In a series of VASP 6.6.1 calculations with PBE, the band gap and volume per atom were determined for 12 crystals that contain chlorine, and the table summarizes the outcome. The mean atomic mass in the table is not a result of the calculations but follows directly from the chemical formula.

```json
[
  {"crystal": "Li6NCl3", "structure": "I4/m", "band gap (eV)": 2.5, "volume per atom (Å³)": 15.8, "mean atomic mass (u)": 16.2},
  {"crystal": "TaClO2", "structure": "P4/mmm", "band gap (eV)": 1.2, "volume per atom (Å³)": 18.9, "mean atomic mass (u)": 62.1},
  {"crystal": "Cu3TeS3Cl", "structure": "R3m", "band gap (eV)": 0.7, "volume per atom (Å³)": 20.6, "mean atomic mass (u)": 56.2},
  {"crystal": "NaCl", "structure": "CsCl type", "band gap (eV)": 4.0, "volume per atom (Å³)": 21.4, "mean atomic mass (u)": 29.2},
  {"crystal": "Na3AuCl4", "structure": "I4/mmm", "band gap (eV)": 0.3, "volume per atom (Å³)": 22.7, "mean atomic mass (u)": 51.0},
  {"crystal": "LiInPCl", "structure": "P-6m2", "band gap (eV)": 0.0, "volume per atom (Å³)": 27.0, "mean atomic mass (u)": 47.0},
  {"crystal": "SnPbPCl", "structure": "P2/m", "band gap (eV)": 0.0, "volume per atom (Å³)": 27.7, "mean atomic mass (u)": 98.1},
  {"crystal": "Cd2SbCl", "structure": "R-3m", "band gap (eV)": 0.0, "volume per atom (Å³)": 27.8, "mean atomic mass (u)": 95.5},
  {"crystal": "Ba2NCl", "structure": "R-3m", "band gap (eV)": 1.1, "volume per atom (Å³)": 28.7, "mean atomic mass (u)": 81.0},
  {"crystal": "CdHgPCl", "structure": "P3m1", "band gap (eV)": 0.0, "volume per atom (Å³)": 29.6, "mean atomic mass (u)": 94.9},
  {"crystal": "Cs3Sb2Cl9", "structure": "P-3m1", "band gap (eV)": 2.4, "volume per atom (Å³)": 35.8, "mean atomic mass (u)": 68.7},
  {"crystal": "Tl3ICl2", "structure": "P-6m2", "band gap (eV)": 2.1, "volume per atom (Å³)": 37.8, "mean atomic mass (u)": 135.2}
]
```

The volume per atom spans a range from 15.8 Å³ for Li6NCl3 up to 37.8 Å³ for Tl3ICl2. Crystals with a larger volume per atom tend to have a higher mean atomic mass as well, although the trend is not strict. Not all crystals follow the trend, as Cs3Sb2Cl9 and SnPbPCl show. The volume per atom is larger for Cs3Sb2Cl9 (35.8 Å³ versus 27.7 Å³), but the mean atomic mass of Cs3Sb2Cl9, 68.7 u, is lower than that of SnPbPCl, 98.1 u.